Calculations with PBE+D3 in VASP provided the electron affinity, ionisation energy and band gap of 11 single layers, which are presented in the following table. The calculations were performed on structures that had been relaxed with PBE+D3(BJ) beforehand.

```
crystal     electron affinity (eV)  ionisation energy (eV)  band gap (eV)
SrIF                          2.12                     6.7            4.6
AlCl3                         2.36                     7.9            5.5
MgZnBr4                       3.61                     7.1            3.5
MgCdCl4                       3.66                     7.9            4.2
Tl2O                          3.78                     4.7            1.0
GaTe                          3.80                     5.3            1.5
Bi2Te3                        4.31                     5.4            1.1
Sb2Se3                        4.37                     5.2            0.8
Bi4BrCl3O4                    4.69                     7.4            2.7
Bi4Te3S3                      4.96                     5.5            0.5
CdGeI6                        5.69                     6.1            0.4
```

CdGeI6 shows the largest electron affinity in the set, 5.69 eV, while the smallest electron affinity, 2.12 eV, is found for SrIF. For most pairs of crystals in the table, the one with the larger electron affinity has the smaller band gap. An exception is Bi4BrCl3O4. Its electron affinity (4.69 eV) is larger than that of Tl2O (3.78 eV), yet its band gap, 2.7 eV, is larger than the 1.0 eV of Tl2O.